This table collects calculated band gap and formation energy for 15 crystals of space group Cmcm, obtained with r2SCAN in VASP 6.6.1. The mean atomic mass requires no calculation beyond the formula itself.

```
crystal    band gap (eV)  formation energy (eV/atom)  mean atomic mass (u)
ScZrBC2             0.00                       −0.79                 34.20
LiAgPdH2            0.00                       −0.20                 44.65
Re3C                0.00                        0.15                142.66
Ta2NbC3             0.00                       −0.72                 81.81
LaAu                0.00                       −0.92                167.94
Re3B                0.00                       −0.21                142.36
SrPtS2O             0.46                       −1.18                 72.56
BiPSe4              0.60                       −0.13                 92.64
NiPbO2              0.62                       −1.04                 74.47
Sc3AlInN5           0.86                       −1.50                 34.67
MnSeO4              1.12                       −1.22                 32.98
NaCu2Br3            1.89                       −0.86                 64.97
SrZrO3              4.07                       −3.64                 45.37
CsBaI3              4.15                       −2.10                130.19
CaHf2O5             5.39                       −3.76                 59.63
```

As a tendency, band gap and formation energy move in opposite directions across these crystals. Against this tendency, BiPSe4 combines a larger band gap than LaAu (0.60 eV against 0.00 eV) with a formation energy that is higher (−0.13 eV/atom against −0.92 eV/atom). Another counterexample is found in NaCu2Br3 and SrPtS2O. With 1.89 eV, NaCu2Br3 has a larger band gap than SrPtS2O with 0.46 eV, while its formation energy (−0.86 eV/atom) is higher than that of SrPtS2O (−1.18 eV/atom).